Tabulated are calculated minimum direct gap and volume per atom (PBE, VASP) for 13 crystals of space group Fm-3m. Mean atomic masses derive from the chemical formulas, not from the calculations. Densities from PBE are usually slightly too low, since its volumes are slightly larger than measured.

\begin{tabular}{lrrr}
\hline
crystal & minimum direct gap (eV) & mean atomic mass (u) & volume per atom (Å³) \\
\hline
LaF3 & 4.99 & 49.0 & 12.6 \\
Sr2MgWO6 & 2.95 & 47.9 & 12.8 \\
LiPb2IO6 & 2.34 & 64.4 & 13.2 \\
NaLaZr2O6 & 2.54 & 44.0 & 14.2 \\
ZrHfPb2O6 & 2.37 & 78.0 & 14.5 \\
ScPb2BiO6 & 1.76 & 76.4 & 14.6 \\
MgZrF6 & 6.78 & 28.7 & 16.3 \\
Li6HgCl8 & 2.49 & 35.1 & 19.3 \\
Cs2SeBr6 & 2.12 & 91.6 & 38.3 \\
Cs2ScTlBr6 & 3.05 & 99.5 & 40.6 \\
Cs2PtI6 & 0.68 & 135.8 & 45.3 \\
Cs3As & 0.92 & 118.4 & 45.6 \\
Cs2TlBiI6 & 1.40 & 144.1 & 53.1 \\
\hline
\end{tabular}

Mean atomic mass and minimum direct gap tend to move in opposite directions across the table. One departure: Cs2ScTlBr6 exceeds LiPb2IO6 in mean atomic mass (99.5 u against 64.4 u), while its minimum direct gap of 3.05 eV is larger than the 2.34 eV of LiPb2IO6. Among these crystals, MgZrF6 shows the largest minimum direct gap and Cs2PtI6 the smallest, with 6.78 eV and 0.68 eV. Crystals that contain caesium (5 in total) average 1.63 eV in minimum direct gap, the others 3.28 eV.